**Calculated minimum optical phonon frequency, maximum zone-centre phonon frequency without LO shift, volume per atom and formation energy of crystals of space group I-4m2**

Calculations with PET-OMAD-S, run in UPET, supplied the minimum optical phonon frequency, maximum zone-centre phonon frequency without LO shift, volume per atom and formation energy of the 7 crystals of space group I-4m2 collected in the table below.

```
crystal   min. optical phonon at Γ (cm⁻¹)  max. phonon at Γ, no LO shift (cm⁻¹)  volume per atom (Å³)  formation energy (eV/atom)
Ge3Sn5C2                               30                                 490.6                 22.76                        0.48
Si4Ge5Sn                               46                                 390.1                 22.52                        0.04
La2H2C                               -197                                1237.5                 25.01                       -0.05
Hg3Te2S                                10                                 205.2                 31.34                       -0.13
NbAl2Ru                               140                                 369.5                 14.98                       -0.35
YAlIn2N4                             -235                                 570.0                 12.14                       -0.58
YSc2BN4                              -548                                 778.4                 11.19                       -0.97
```

In most cases, the crystals with the larger volume per atom are also the ones with the higher formation energy. Not every crystal follows suit. Although Hg3Te2S exceeds Ge3Sn5C2 in volume per atom, with 31.34 Å³ against 22.76 Å³, its formation energy of -0.13 eV/atom is lower than that of Ge3Sn5C2, which is 0.48 eV/atom. YSc2BN4 has the smallest volume per atom in the table (11.19 Å³), and Hg3Te2S the largest (31.34 Å³). Any negative value among the phonon frequencies in the table should be read as an imaginary frequency. Such a frequency signals that the structure cannot remain stable in the form shown.